## Band gap and effective electron mass computed for crystals of space group C2/c that contain oxygen

The table lists band gap and effective electron mass for 6 crystals of space group C2/c that contain oxygen, calculated with LDA in VASP 6.6.1. All calculations used structures relaxed earlier with r2SCAN. Unlike the other columns, the mean atomic mass is taken from the formula.

```
crystal   band gap (eV)  mean atomic mass (u)  electron mass (mₑ)
Y2Ge2O7             3.9                 39.55               0.438
Al2Ge2O7            3.6                 28.29               0.390
GaCuW2O8            0.8                 52.41               1.732
Ga2Ge2O7            2.7                 36.06               0.296
Sc2Ge2O7            4.3                 31.56               0.563
VAg3O4              0.8                 54.82               1.261
```

GaCuW2O8 has the largest effective electron mass (1.732 mₑ), Ga2Ge2O7 the smallest effective electron mass (0.296 mₑ). Mean atomic mass and effective electron mass tend to rise together. Y2Ge2O7 is an exception: its mean atomic mass is higher than that of Sc2Ge2O7 (39.55 u against 31.56 u), yet its effective electron mass is smaller (0.438 mₑ against 0.563 mₑ).